# A table of distance to the site's neighbours and substitution energy for nitrogen-doped crystals

Below are the distance to the site's neighbours and substitution energy of 10 nitrogen-doped crystals. They come from PET-MAD-S 1.6 calculations in UPET 0.3.1.

<table>
<tr><th>crystal</th><th>crystal structure</th><th>defect</th><th>mean distance to neighbours (Å)</th><th>substitution energy (eV)</th></tr>
<tr><td>Si5SnC6</td><td>P3m1</td><td>N-doped, cell of 36 atoms</td><td>1.94</td><td>-1.1</td></tr>
<tr><td>TaSiC2</td><td>R3m</td><td>N-doped, cell of 28 atoms</td><td>1.98</td><td>-1.1</td></tr>
<tr><td>SiGe</td><td>zinc blende</td><td>N-doped, cell of 32 atoms</td><td>1.98</td><td>1.4</td></tr>
<tr><td>Si4SnC5</td><td>Cm</td><td>N-doped, cell of 30 atoms</td><td>1.99</td><td>-1.0</td></tr>
<tr><td>Hf2MoSiC4</td><td>P3m1</td><td>N-doped, cell of 32 atoms</td><td>2.08</td><td>-1.6</td></tr>
<tr><td>Ti2C</td><td>R-3m</td><td>N-doped, cell of 36 atoms</td><td>2.09</td><td>-2.1</td></tr>
<tr><td>TiMoC</td><td>P3m1</td><td>N-doped, cell of 27 atoms</td><td>2.11</td><td>-1.2</td></tr>
<tr><td>Ti8C5</td><td>R-3m</td><td>N-doped, cell of 26 atoms</td><td>2.15</td><td>-2.3</td></tr>
<tr><td>Ti3NbC4</td><td>Pmmm</td><td>N-doped, cell of 32 atoms</td><td>2.21</td><td>-1.8</td></tr>
<tr><td>Hf2HC</td><td>R-3m</td><td>N-doped, cell of 28 atoms</td><td>2.25</td><td>-1.3</td></tr>
</table>

In most cases, a larger distance to the site's neighbours goes with a lower substitution energy. N-doped Hf2HC and N-doped Ti2C go against this trend. The distance to the site's neighbours of N-doped Hf2HC is larger (2.25 Å against 2.09 Å). Yet its substitution energy is higher: -1.3 eV against -2.1 eV.

All defects are neutral. Their energies refer to atoms exchanged with the pure elements.